**Mean nearest-neighbour distance, band gap and work function of films that contain tellurium**

For 15 films that contain tellurium, the mean nearest-neighbour distance, band gap and work function were calculated with PBE, using VASP. The values are given in the table below.

```
crystal,crystal structure,film,mean nearest-neighbour distance (Å),band gap (eV),work function (eV)
LaCe2Te3(001),–,"10 Å, Ce at the surface",3.1443,0.000,2.82
Ba2Ta2TeS5(10-10),–,"12 Å, Te at the surface",2.6750,0.000,3.50
ZrTe(11-20),WC type,11.4 Å,2.9011,0.000,3.64
Sb2Te2Se(010),Pm,6.3 Å,2.7581,0.000,4.36
GaIn2Te3(100),Immm,6.5 Å,3.0185,0.000,4.57
PdTe(11-20),NiAs type,10.5 Å,2.7222,0.000,4.66
GeSnSb2Te5(010),Cm,9.3 Å,2.8871,0.000,4.67
PdTeSe(11-20),P3m1,7.9 Å,2.5870,0.000,4.67
Ge2Sb2Te5(010),Cm,9.2 Å,2.8172,0.000,4.68
NiTe2(10-10),CdI2 type,10.0 Å,2.5371,0.000,4.71
IrTe2(100),C2/m,10.1 Å,2.6099,0.000,4.72
Ni2SbTe2(11-20),P6_3/mmc,7.8 Å,2.5007,0.000,4.73
RuTeSe(100),Pmn2_1,3.9 Å,2.4029,0.000,4.77
Mn3Zn3Te4S2(10-10),–,"11 Å, S at the surface",2.5610,0.000,5.20
TeS3(111),Im-3m,4.8 Å,2.5717,0.000,5.87
```

As a rule, the crystals with the larger work function are those with the smaller mean nearest-neighbour distance. This does not hold for GeSnSb2Te5(010) and Ba2Ta2TeS5(10-10). The work function of GeSnSb2Te5(010) is larger (4.67 eV against 3.50 eV), but its mean nearest-neighbour distance is larger (2.8871 Å against 2.6750 Å). The mean nearest-neighbour distance ranges from 2.4029 Å for RuTeSe(100) to 3.1443 Å for LaCe2Te3(001).